### Crystals that contain selenium compared by shear modulus, volume per atom and minimum optical phonon frequency

What follows is a table of 14 crystals that contain selenium. For each, the shear modulus, volume per atom and minimum optical phonon frequency come from calculations with PET-OMAD-S, carried out in UPET 0.3.1.

```
crystal              shear modulus (GPa)  volume per atom (Å³)  min. optical phonon at Γ (cm⁻¹)
Ge3SnSe4 (Cmmm)                       29                 22.64                              -87
Hg4Te2SeS (P3m1)                      12                 30.75                               11
Mg2Hg2Te2SeS (Pmm2)                   12                 29.52                               16
MgCd6Te6Se (Cm)                       13                 33.18                               28
Rb4TiSe4 (P-43m)                       8                 35.37                               32
Cu2HgSiSe4 (I-42m)                    23                 22.01                               34
SiSe2 (Cc)                            14                 26.79                               35
Cu2HgPbSeS3 (Cm)                      19                 22.37                               43
Na3PSe4 (I-43m)                        8                 23.63                               59
Al2CdSe4 (I-4)                        20                 25.30                               63
RbLaSe2 (R-3m)                        17                 33.17                               70
Na2MgSnSe4 (C2/m)                     23                 23.16                               72
Sc2Se3 (R-3c)                         30                 23.56                               74
AuSbTeSe (R3m)                        22                 24.22                               84
```

Na3PSe4 and Sc2Se3 are a near match in volume per atom (23.63 Å³ and 23.56 Å³) but not in shear modulus, which is 8 GPa for Na3PSe4 and 30 GPa for Sc2Se3. Crystals with a larger volume per atom tend to have a lower shear modulus. Compare RbLaSe2 and Na3PSe4: the volume per atom is larger for RbLaSe2 (33.17 Å³, against 23.63 Å³), while the shear modulus is higher (17 GPa, against 8 GPa). Another case of this kind involves Sc2Se3 and Cu2HgPbSeS3. With a larger volume per atom of 23.56 Å³ against 22.37 Å³ for Cu2HgPbSeS3, Sc2Se3 might be expected to follow the tendency, yet its shear modulus of 30 GPa is higher than the 19 GPa found for Cu2HgPbSeS3. Phonon frequencies are normally positive. When the table shows a negative one, it stands for an imaginary frequency, a sign that the crystal is not stable as built here.